# Density of states near the Fermi level, Fermi velocity and volume per atom results for crystals that contain palladium

The following density of states near the Fermi level, Fermi velocity and volume per atom values were obtained from VASP 6.6.1 calculations with revTPSS. The set comprised 13 crystals that contain palladium.

| crystal | structure | DOS within 0.2 eV of the Fermi level (states/eV per atom) | mean Fermi velocity (×10⁵ m/s) | volume per atom (Å³) |
|---|---|---|---|---|
| FePd | CsCl type | 1.23 | 3.03 | 13.6 |
| PdPt | P4/mmm | 1.75 | 3.34 | 14.8 |
| FePd | WC type | 0.92 | 3.42 | 13.3 |
| CoPd | WC type | 0.95 | 3.54 | 12.8 |
| MnFeNiPd | P4mm | 0.64 | 3.84 | 12.6 |
| PdRu | P4/nmm | 1.03 | 4.62 | 14.0 |
| PdPtSi | half-Heusler | 0.46 | 6.31 | 15.1 |
| MnPd | CsCl type | 0.51 | 6.51 | 14.6 |
| PdTe2 | CdI2 type | 0.47 | 6.56 | 24.3 |
| LiPd | WC type | 0.33 | 7.44 | 13.6 |
| PdSb | NiAs type | 0.45 | 7.67 | 20.1 |
| MgPdSb | half-Heusler | 0.40 | 8.34 | 20.6 |
| LiGa2Pd | Heusler | 0.22 | 10.85 | 14.0 |

- The highest Fermi velocity in the table belonged to LiGa2Pd, at 10.85 ×10⁵ m/s, and the lowest to FePd (CsCl type), at 3.03 ×10⁵ m/s.
- A higher density of states near the Fermi level mostly went together with a lower Fermi velocity.
- Against the tendency, PdRu shows a higher density of states near the Fermi level than FePd (WC type) (1.03 states/eV per atom vs. 0.92 states/eV per atom), while its Fermi velocity is higher (4.62 ×10⁵ m/s vs. 3.42 ×10⁵ m/s).
- Averaged over the 3 crystals that contain iron, the Fermi velocity was 3.43 ×10⁵ m/s. For the rest it was 6.52 ×10⁵ m/s.